**Electron affinity, ionisation energy and minimum direct gap across films with (10-10) faces**

For 10 films with (10-10) faces, the table gives electron affinity, ionisation energy and minimum direct gap. Everything in it was computed with HSE06@PBE in GPAW. Before these calculations, the structures had been relaxed with PBE, which is another method.

\begin{tabular}{lrrrrr}
\hline
crystal & crystal structure & film & electron affinity (eV) & ionisation energy (eV) & minimum direct gap (eV) \\
\hline
HgTe(10-10) & P3\_221 & 13.7 Å & 3.92 & 5.18 & 1.264 \\
MgS(10-10) & P6\_3mc & 10.5 Å & 3.67 & 5.04 & 1.362 \\
BP(10-10) & wurtzite & 11.1 Å & 4.10 & 5.41 & 2.300 \\
Al5GaAs6(10-10) & P31m & 12.1 Å & 3.74 & 5.71 & 2.328 \\
AlAs(10-10) & wurtzite & 10.5 Å & 3.49 & 5.75 & 2.362 \\
Zn4SeS3(10-10) & – & 13 Å, Se at the surface & 3.53 & 6.25 & 2.722 \\
ZnSe(10-10) & wurtzite & 7.0 Å & 3.66 & 6.41 & 2.751 \\
MgZnSe2(10-10) & P6\_3mc & 3.6 Å & 3.24 & 6.65 & 3.410 \\
Al5InN6(10-10) & P31m & 14.4 Å & 3.25 & 6.91 & 3.656 \\
CsTlI2(10-10) & P-3m1 & 13.5 Å & 2.46 & 6.06 & 3.704 \\
\hline
\end{tabular}

Of all the crystals listed, Al5InN6(10-10) has the highest ionisation energy and MgS(10-10) the lowest ionisation energy: 6.91 eV and 5.04 eV, respectively. As a rule, a larger minimum direct gap goes along with a higher ionisation energy in this table, though it doesn't hold for every pair. CsTlI2(10-10) and ZnSe(10-10) go against it. The minimum direct gap of CsTlI2(10-10) is larger than that of ZnSe(10-10) (3.704 eV and 2.751 eV), but the ionisation energy of CsTlI2(10-10) is lower: 6.06 eV compared with 6.41 eV. The 3 crystals that contain selenium have a mean ionisation energy of 6.44 eV. The rest come to 5.72 eV.